Point defects in crystals that contain oxygen: gap between filled and empty levels and change in volume per atom

I calculated the gap between filled and empty levels and change in volume per atom for 13 point defects in crystals that contain oxygen with r2SCAN+rVV10, using the unnamed code, and list the results below.

| crystal | crystal structure | defect | gap between filled and empty levels (eV) | change in volume (%) |
|---|---|---|---|---|
| NiO | rock salt | 12.5% Au | 0.00 | 5.136 |
| BaCaTi2O6 | Amm2 | Sr-doped, cell of 40 atoms | 2.53 | -2.010 |
| ZrO2 | P4_2/nmc | Ir-doped, cell of 48 atoms | 1.00 | 0.350 |
| MoO3 | Pnma | 25% Mn | 0.14 | -2.437 |
| MgAl2O4 | Cmcm | 4.17% S | 5.38 | 4.501 |
| Ti3PbO8 | Cmmm | Al-doped, cell of 48 atoms | 0.00 | -2.536 |
| SrWO4 | I4_1/amd | 12.5% V | 0.33 | -0.533 |
| MgBi2O6 | P4_2/mnm | Cl-doped, cell of 36 atoms | 0.00 | 4.251 |
| MgZnO2 | Pmc2_1 | 12.5% Ga | 0.00 | 0.957 |
| LiNbO3 | R-3 | Hg-doped, cell of 40 atoms | 0.24 | 4.886 |
| CuSiO3 | Pmma | 12.5% Sn | 1.16 | 1.524 |
| K3TaO8 | I-42m | Rb-doped, cell of 24 atoms | 3.96 | 1.783 |
| ZnO | zinc blende | Sn-doped, cell of 32 atoms | 1.15 | 2.998 |

The gap between filled and empty levels and the change in volume per atom do not follow each other in any clear way here.